Calculated density and mean nearest-neighbour distance of crystals of space group Cm

The table below lists the density and mean nearest-neighbour distance of 11 crystals of space group Cm, as calculated with PET-OMat-S in UPET.

```
crystal	density (g/cm³)	mean nearest-neighbour distance (Å)
Si2C	2.877	1.838
AlGaIn2P4	3.975	2.432
Nb8As3P5	6.937	2.563
ScAl2GaO6	4.002	1.831
AlGa5P2N4	4.794	2.032
In4SbAs3	5.331	2.706
MgZn2CdSe4	4.663	2.526
MgZnSn2O6	4.871	2.009
Zn3CdSe4	5.157	2.509
Al4Ga3As5P2	3.920	2.436
Hg4TeSeS2	7.340	2.645
```

In general, the density is higher where the mean nearest-neighbour distance is larger. Compare Al4Ga3As5P2 and MgZnSn2O6: the mean nearest-neighbour distance is larger for Al4Ga3As5P2 (2.436 Å against 2.009 Å), whereas the density of Al4Ga3As5P2 is lower (3.920 g/cm³ against 4.871 g/cm³). This does not follow the tendency. The smallest mean nearest-neighbour distance was calculated for ScAl2GaO6, 1.831 Å, whereas In4SbAs3 reaches the largest mean nearest-neighbour distance in the set, 2.706 Å.